# A table of electron affinity, ionisation energy and minimum direct gap for films with (100) faces

Using the unnamed code with r2SCAN+rVV10, I calculated the electron affinity, ionisation energy and minimum direct gap of 12 films with (100) faces, and these are the values.

| crystal | crystal structure | film | electron affinity (eV) | ionisation energy (eV) | minimum direct gap (eV) |
|---|---|---|---|---|---|
| Ca2PtO4(100) | Pbam | 5.7 Å | 3.610 | 4.110 | 0.7 |
| Pb7SeS6(100) | C2/m | 8.6 Å | 3.915 | 4.797 | 0.9 |
| Si5C(100) | I-4m2 | 3.6 Å, H-capped | 3.327 | 4.466 | 1.1 |
| InAgS2(100) | Pna2_1 | 10.5 Å | 4.758 | 5.933 | 1.2 |
| Ca4As2O(100) | I4/mmm | 4.5 Å | 2.079 | 3.305 | 1.2 |
| WO3(100) | P4/ncc | 13.1 Å | 7.537 | 8.987 | 1.5 |
| Mg2AlAgS4(100) | I-42m | 14.2 Å | 4.545 | 6.521 | 2.1 |
| Bi2SO2(100) | Pnnm | 7.6 Å | 3.140 | 5.097 | 2.1 |
| InHO2(100) | Pmn2_1 | 10.0 Å | 4.519 | 6.734 | 2.3 |
| Li3PS4(100) | I-42m | 13.9 Å | 3.505 | 5.987 | 2.5 |
| BiVO4(100) | P4/nbm | 5.6 Å | 5.008 | 7.831 | 2.8 |
| ZrO2(100) | Pca2_1 | 13.3 Å | 3.576 | 7.596 | 4.0 |

As a tendency, I see a larger minimum direct gap in the crystals whose ionisation energy is higher. Compared with Li3PS4(100), WO3(100) has a higher ionisation energy (8.987 eV against 5.987 eV) and still a minimum direct gap that is smaller (1.5 eV against 2.5 eV). The highest ionisation energy I found is that of WO3(100) (8.987 eV). The lowest ionisation energy is that of Ca4As2O(100) (3.305 eV).